**Band gap, formation energy and effective hole mass of crystals of space group R3m**

The table below lists the band gap, formation energy and effective hole mass of 12 crystals of space group R3m, calculated with PBE in VASP.

| crystal | band gap (eV) | formation energy (eV/atom) | hole mass (mₑ) |
|---|---|---|---|
| BaTiO3 | 2.566 | −3.0984 | 1.6 |
| AlBiO3 | 2.536 | −2.0765 | 1.4 |
| MgAlInO4 | 2.472 | −2.4115 | 2.6 |
| NaAgIBr | 1.930 | −0.9087 | 0.9 |
| KLaTeS | 1.755 | −1.6844 | 0.6 |
| Mg2Zn2Te3Se | 1.222 | −0.7485 | 0.3 |
| Be3HgTe2S2 | 0.851 | −0.3734 | 0.3 |
| MgCdTeS | 0.763 | −0.8096 | 0.3 |
| Al5BiSb4 | 0.703 | −0.1148 | 0.1 |
| MgZn2CdO4 | 0.531 | −1.5964 | 0.6 |
| SnPb4Te2Se3 | 0.436 | −0.4694 | 0.1 |
| LiSbTe2 | 0.380 | −0.3459 | 0.2 |

The band gap ranges from 0.380 eV for LiSbTe2 to 2.566 eV for BaTiO3. In this set, a larger effective hole mass generally comes with a larger band gap, although the relation is not strict.

Compare MgZn2CdO4 and Mg2Zn2Te3Se. The effective hole mass of MgZn2CdO4 (0.6 mₑ) is larger than that of Mg2Zn2Te3Se (0.3 mₑ), but the band gap of MgZn2CdO4 (0.531 eV) is smaller than that of Mg2Zn2Te3Se (1.222 eV). Among the crystals that contain oxygen, 4 in number, the mean band gap is 2.026 eV, against 1.005 eV among the others. Some of the crystals considered here exist only on paper, and calculations like these do not show which of them can be made.